# Computed density, maximum zone-centre phonon frequency without LO shift and lattice parameter c of crystals of space group P-6m2 that contain nitrogen

Using SIESTA and vdW-DF-cx, the density, maximum zone-centre phonon frequency without LO shift and lattice parameter c were calculated for 7 crystals of space group P-6m2 that contain nitrogen. The results are tabulated below.

```json
[
  {"crystal": "ZnSiN2", "density (g/cm³)": 4.366, "max. phonon at Γ, no LO shift (cm⁻¹)": 717.8, "c (Å)": 5.35},
  {"crystal": "InBSbN", "density (g/cm³)": 5.550, "max. phonon at Γ, no LO shift (cm⁻¹)": 760.6, "c (Å)": 6.66},
  {"crystal": "BN", "density (g/cm³)": 2.410, "max. phonon at Γ, no LO shift (cm⁻¹)": 1392.2, "c (Å)": 6.19},
  {"crystal": "GaBSbN", "density (g/cm³)": 5.082, "max. phonon at Γ, no LO shift (cm⁻¹)": 892.7, "c (Å)": 6.52},
  {"crystal": "AlBSbN", "density (g/cm³)": 4.365, "max. phonon at Γ, no LO shift (cm⁻¹)": 913.9, "c (Å)": 6.21},
  {"crystal": "HfWN2", "density (g/cm³)": 14.985, "max. phonon at Γ, no LO shift (cm⁻¹)": 580.2, "c (Å)": 5.73},
  {"crystal": "ZnGeN2", "density (g/cm³)": 5.308, "max. phonon at Γ, no LO shift (cm⁻¹)": 661.0, "c (Å)": 5.58}
]
```

Among the crystals listed, BN has the highest maximum zone-centre phonon frequency without LO shift, at 1392.2 cm⁻¹, while HfWN2 has the lowest, at 580.2 cm⁻¹. The maximum zone-centre phonon frequencies without LO shift and densities broadly run against each other: where the maximum zone-centre phonon frequency without LO shift is higher, the density is mostly lower.

InBSbN and ZnSiN2 run counter to this tendency. InBSbN has the higher maximum zone-centre phonon frequency without LO shift of the two, 760.6 cm⁻¹ against 717.8 cm⁻¹, but a higher density, 5.550 g/cm³ against 4.366 g/cm³. Of the crystals in the table, 4 contain boron. Their mean maximum zone-centre phonon frequency without LO shift is 989.9 cm⁻¹, while that of the rest is 653.0 cm⁻¹.